**Computed elastic constant C12, Young's modulus, density and mean nearest-neighbour distance in crystals that contain silver**

The elastic constant C12, Young's modulus, density and mean nearest-neighbour distance shown below were computed for 6 crystals that contain silver using PET-MAD-S 1.6 in UPET 0.3.1.

| crystal | structure | C12 (GPa) | Young's modulus (GPa) | density (g/cm³) | mean nearest-neighbour distance (Å) |
|---|---|---|---|---|---|
| CsRbInAgF6 | F-43m | 34.33 | 39.7 | 5.06 | 2.34 |
| Ca3Ag3SbP2 | P-6 | 40.38 | 92.2 | 5.38 | 2.81 |
| GaAgTe2 | I-42d | 40.60 | 44.7 | 5.84 | 2.68 |
| AlCuAg | P3m1 | 80.70 | 93.3 | 7.41 | 2.61 |
| ZrAg5 | P4/mmm | 73.65 | 81.3 | 9.52 | 2.91 |
| AgAu3PtIr | P4mm | 98.25 | 91.6 | 18.09 | 2.78 |

In terms of elastic constant C12, the table spans from CsRbInAgF6, at 34.33 GPa, up to AgAu3PtIr, at 98.25 GPa. A higher elastic constant C12 generally goes along with a higher density in this set. Among the departures from this tendency is AlCuAg. Its elastic constant C12 of 80.70 GPa exceeds the 73.65 GPa of ZrAg5, whereas its density (7.41 g/cm³) is lower than the 9.52 g/cm³ found for ZrAg5.